This report covers 8 crystals that contain cadmium. Their band gaps were obtained from HSEsol calculations carried out with VASP 6.6.1. Before these calculations, the structures had already been relaxed with r2SCAN. The mean atomic mass in the table is not a result of the calculations but follows directly from the formula.

```
crystal,mean atomic mass (u),band gap (eV)
MgCd2S3 (Cmc2_1),57.55,2.74
CdSnO3 (C2/m),55.82,2.17
ZnCdO2 (Cm),52.45,1.37
MgCdGe2As4 (P222_1),72.71,0.90
Cd6Te2Se3S (P3m1),99.89,0.80
CdPbSeS (I-4m2),107.66,0.58
HgCdTe2 (P3m1),142.05,0.42
CdTe (rock salt),120.00,0.00
```

In the band gap column the two ends are MgCd2S3 and CdTe: MgCd2S3 has the largest band gap with 2.74 eV, and CdTe the smallest band gap with 0.00 eV. The mean atomic mass and the band gap broadly run against each other here. Where the mean atomic mass is higher, the band gap is mostly smaller. An example that breaks the trend is MgCd2S3, which has a higher mean atomic mass than ZnCdO2 (57.55 u and 52.45 u) but a band gap that is larger (2.74 eV and 1.37 eV). The 3 crystals that contain tellurium have a mean band gap of 0.41 eV, the others one of 1.55 eV.